## Computed band gap and static permittivity: crystals that contain nitrogen

PBEsol calculations in VASP give the band gap and static permittivity shown below for 8 crystals that contain nitrogen.

```
crystal      structure  band gap (eV)  static relative permittivity
BeSiN2          Pna2_1          4.949                          8.70
ZnAlNO          Pmc2_1          1.918                          9.42
CaAlNO          Pmc2_1          1.824                          9.48
Al3InB2N6           P1          3.139                         10.48
ScN        zinc blende          2.349                         13.20
Sc3GaN4          P-6m2          1.257                         35.66
AlGa2N3           Immm          1.282                         36.63
Th2SN2          I4/mmm          1.815                         85.04
```

Broadly, a crystal with a larger band gap has a lower static permittivity. An exception: Al3InB2N6 has the larger band gap (3.139 eV against 1.918 eV for ZnAlNO) but a higher static permittivity (10.48 against 9.42). CaAlNO and Th2SN2 have nearly the same band gap (1.824 eV, 1.815 eV) but clearly different static permittivities (9.48, 85.04). Values of static permittivity run from 8.70 (BeSiN2) up to 85.04 (Th2SN2). As is usual for PBEsol, the band gaps here are likely smaller than measured values.